The table lists the maximum shift of a host atom and outward shift of the neighbours of 10 nitrogen vacancies in crystals that contain nitrogen, calculated with MACE-MPA-0+D3(BJ) in MACE.

| crystal | crystal structure | defect | max. shift of a host atom (Å) | mean outward shift of neighbours (Å) |
|---|---|---|---|---|
| Ba3Si6N4O9 | P3 | N vacancy (site 1 of 2), cell of 43 atoms | 0.17 | -0.2 |
| GaInN2 | R3m | N vacancy (next to 1 Ga and 3 In), cell of 27 atoms | 0.22 | -0.1 |
| Si2CN4 | Aea2 | N vacancy (3-fold site), cell of 27 atoms | 0.19 | -0.1 |
| InAlN2 | P3m1 | N vacancy (next to 1 Al and 3 In), cell of 35 atoms | 0.24 | -0.1 |
| AlGaInN3 | Imm2 | N vacancy (next to 2 Ga and 2 In), cell of 29 atoms | 0.25 | -0.1 |
| Ge3N4 | I-43d | N vacancy, cell of 27 atoms | 0.17 | -0.1 |
| YAl2GaN4 | P3m1 | N vacancy (next to 3 Al and 1 Ga), cell of 31 atoms | 0.33 | -0.1 |
| YSc2InN4 | P4mm | N vacancy (next to 1 In, 1 Sc and 4 Y), cell of 31 atoms | 0.15 | 0.0 |
| AlBN2 | P-4m2 | N vacancy, −1.2% biaxial strain in the (001) plane, cell of 63 atoms | 0.30 | 0.1 |
| Th2SeN2 | I4/mmm | N vacancy, cell of 24 atoms | 0.11 | 0.1 |

Sorting by the outward shift of the neighbours gives no clear order in the maximum shift of a host atom. For the 4 crystals that contain aluminium, the mean maximum shift of a host atom is 0.28 Å, against 0.17 Å for the rest. The maximum shift of a host atom ranges from 0.11 Å for the N vacancy in Th2SeN2 to 0.33 Å for the N vacancy in YAl2GaN4.